**Gap between filled and empty levels and maximum atomic spin moment for a set of point defects in crystals that contain oxygen**

This table gives calculated values of gap between filled and empty levels and maximum atomic spin moment for 10 point defects in crystals that contain oxygen. The calculations were done with PBEsol in SIESTA. Note for beginners: the structures were not relaxed with the same method. That step was done beforehand with r2SCAN.

```
crystal     crystal structure                                     defect  gap between filled and empty levels (eV)  max. spin moment of an atom (μB)
TiGeO4                   Cmmm                                      25% N                                     0.410                              0.73
Al2O3                    R-3c           H interstitial, cell of 41 atoms                                     1.796                              0.41
TaVO5                  P4/nmm                 Ge-doped, cell of 28 atoms                                     0.000                              0.08
Mg2SiO4                 P-3m1                 Sb-doped, cell of 42 atoms                                     0.175                              0.25
LuScAl2O6               P-3m1                  F-doped, cell of 30 atoms                                     0.000                              0.22
LaGaSe2O               Pca2_1                 Ge-doped, cell of 40 atoms                                     0.000                              0.21
Al2Ga2SiO8                 Cm                                    12.5% N                                     0.247                              0.80
BaO2                   I4/mmm                  K-doped, cell of 24 atoms                                     0.000                              0.08
K6Si2O7                P2_1/c  K vacancy (site 2 of 3), cell of 29 atoms                                     0.000                              0.15
ZrO2                 P4_2/nmc                                   6.25% Ag                                     0.243                              0.28
```

Al2Ga2SiO8 with 12.5% N and ZrO2 with 6.25% Ag have nearly the same gap between filled and empty levels (0.247 eV and 0.243 eV), but their maximum atomic spin moment differs clearly: 0.80 μB against 0.28 μB. Broadly speaking, where the gap between filled and empty levels is larger, the maximum atomic spin moment is larger as well. Compared with Al2Ga2SiO8 with 12.5% N, the H interstitial in Al2O3 has the larger gap between filled and empty levels (1.796 eV against 0.247 eV), yet its maximum atomic spin moment of 0.41 μB is smaller than the 0.80 μB of Al2Ga2SiO8 with 12.5% N. Among the crystals in the table, 3 contain aluminium. Their mean gap between filled and empty levels is 0.681 eV, whereas the mean for the others is 0.118 eV.